# Crystals that contain sulfur: calculated density, formation energy and volume per atom

The following table contains calculated values of the density, formation energy and volume per atom for 17 crystals that contain sulfur. The calculations were performed in UPET 0.3.1 with PET-OMat-S. The mean atomic mass is not a calculated result. It follows directly from the chemical formula.

\begin{tabular}{lrrrr}
\hline
crystal & density (g/cm³) & formation energy (eV/atom) & volume per atom (Å³) & mean atomic mass (u) \\
\hline
SnPb2TeS2 (Immm) & 6.921 & -0.4279 & 29.0 & 120.80 \\
Co2CS (Pmn2\_1) & 6.053 & 0.0913 & 11.1 & 40.48 \\
CdHgS2 (Cm) & 5.888 & -0.3836 & 26.6 & 94.28 \\
Zn3Se2S (Immm) & 5.771 & -0.4272 & 18.5 & 64.36 \\
ZnCd3Se3S (Pm) & 5.105 & -0.6404 & 27.3 & 83.95 \\
ZrWSn2Se4S4 (P2) & 5.094 & -0.6020 & 26.0 & 79.72 \\
Cd2SeS (P-4m2) & 4.984 & -0.6307 & 28.0 & 83.96 \\
Cd8SeS7 (P3m1) & 4.694 & -0.6416 & 26.6 & 75.17 \\
GeSeS (Imma) & 4.672 & -0.1453 & 21.8 & 61.22 \\
In4CdP4S (R3m) & 4.571 & -0.3072 & 26.4 & 72.76 \\
WS3 (ReO3 type) & 4.527 & -0.0027 & 25.7 & 70.00 \\
Mn2TeS (R3m) & 4.244 & -0.2533 & 26.4 & 67.38 \\
Sc2Cu2SeS3 (C2) & 3.712 & -1.1124 & 21.9 & 49.02 \\
NaLi2CuS2 (P-6m2) & 2.900 & -0.7406 & 15.7 & 27.42 \\
Mg3SeS2 (P31m) & 2.460 & -1.3647 & 24.3 & 36.00 \\
Mg4As2S (P3m1) & 2.395 & -0.5604 & 27.6 & 39.87 \\
LiAlS2 (R3m) & 2.023 & -1.1559 & 20.1 & 24.51 \\
\hline
\end{tabular}

- The data indicate that mean atomic mass and volume per atom tend to increase together. A higher mean atomic mass is mostly accompanied by a larger volume per atom.
- One exception is ZrWSn2Se4S4, compared with Mg4As2S. Although the mean atomic mass of ZrWSn2Se4S4 is higher (79.72 u against 39.87 u), its volume per atom (26.0 Å³) is smaller than that of Mg4As2S (27.6 Å³).
- For the 5 crystals in the table that contain cadmium, the mean volume per atom amounts to 27.0 Å³. The remaining crystals average 22.3 Å³.
- Of the crystals in the table, SnPb2TeS2 has the largest volume per atom, at 29.0 Å³, and Co2CS has the smallest, at 11.1 Å³.
- Despite closely similar values of mean atomic mass (40.48 u for Co2CS, 39.87 u for Mg4As2S), the volume per atom is 11.1 Å³ for Co2CS and 27.6 Å³ for Mg4As2S.

Not every crystal considered here is necessarily one that can be made. Calculations of this kind do not decide that, and some of the crystals exist only on paper.